## Summary of transverse speed of sound and maximum zone-centre phonon frequency without LO shift for crystals that contain sodium

Calculations with MACE-MPA-0 in MACE were carried out for 15 crystals that contain sodium, and the resulting transverse speed of sound and maximum zone-centre phonon frequency without LO shift are collected below. The mean atomic mass is not a result of the calculations but follows from the formula.

| crystal | structure | transverse speed of sound (km/s) | mean atomic mass (u) | max. phonon at Γ, no LO shift (cm⁻¹) |
|---|---|---|---|---|
| NaLiAl2O4 | C222_1 | 4.3 | 18.5 | 839.6 |
| Na3LiAl4O8 | C2 | 4.1 | 19.5 | 848.2 |
| NaLiMn2O4 | P2/m | 3.9 | 25.5 | 562.3 |
| Na3Cu5O4 | Cm | 1.7 | 37.6 | 629.1 |
| NaFe2S4 | P2/m | 2.4 | 37.6 | 298.5 |
| NaSbO3 | P4/mbm | 4.2 | 38.5 | 748.7 |
| NaAlGe | half-Heusler | 2.4 | 40.9 | 244.2 |
| Na2GaInS4 | I-4 | 2.0 | 44.8 | 326.4 |
| NaLiLa2Sn4O12 | Pm | 3.4 | 48.7 | 675.9 |
| NaAs | P4/mmm | 2.4 | 49.0 | 184.3 |
| Na2SnBiAsS6 | P3 | 1.6 | 58.3 | 317.5 |
| NaSrGa6 | P4/mmm | 1.9 | 66.1 | 220.0 |
| NaLa3Au2O6 | C2/m | 2.0 | 77.5 | 552.0 |
| NaHfCu3Se4 | P-43m | 1.5 | 78.7 | 274.6 |
| NaBi2 | cubic Laves | 1.0 | 147.0 | 80.7 |

- At the ends of the range of the transverse speed of sound stand NaLiAl2O4 (4.3 km/s) and NaBi2 (1.0 km/s).
- On the whole, the transverse speed of sound is lower where the mean atomic mass is higher, although the tendency is not strict.
- One departure from this is found for NaAs compared with Na3Cu5O4. The mean atomic mass is higher for NaAs (49.0 u against 37.6 u), but the transverse speed of sound is higher (2.4 km/s against 1.7 km/s).
- The 4 crystals that contain lithium have a mean transverse speed of sound of 3.9 km/s, the others one of 2.1 km/s.